**Calculated formation energy, band gap, density and volume per atom for crystals that contain cadmium**

This table covers 10 crystals that contain cadmium. Its columns hold the formation energy, band gap, density and volume per atom, which we obtain from PBEsol calculations in VASP 6.6.1.

| crystal | structure | formation energy (eV/atom) | band gap (eV) | density (g/cm³) | volume per atom (Å³) |
|---|---|---|---|---|---|
| CdHg2Te3 | P3m1 | -0.2205 | 0.00 | 7.19 | 34.487 |
| Cd3HgTeSe3 | P3m1 | -0.4291 | 0.00 | 6.28 | 29.843 |
| CdSn2Pb3TeSe5 | Cmmm | -0.4447 | 0.00 | 7.49 | 27.601 |
| Cd5HgSeS5 | P3m1 | -0.5305 | 0.41 | 5.44 | 25.483 |
| CdSn2As2 | R-3m | -0.0706 | 0.00 | 6.91 | 24.021 |
| CdSnPb2S4 | P4/mmm | -0.4825 | 0.00 | 6.76 | 23.767 |
| In3Cd5 | P3m1 | 0.0404 | 0.00 | 8.22 | 22.889 |
| Be3CdTe2Se2 | Pm | -0.4766 | 1.59 | 5.17 | 22.197 |
| CdHg3TeS3 | Pmm2 | -0.1156 | 0.00 | 8.80 | 22.112 |
| Ti3ZnCdO8 | R3m | -2.4890 | 1.94 | 4.82 | 11.901 |

Crystals with a larger band gap mostly have a lower density. We find the highest density for CdHg3TeS3, at 8.80 g/cm³, and the lowest density for Ti3ZnCdO8, at 4.82 g/cm³.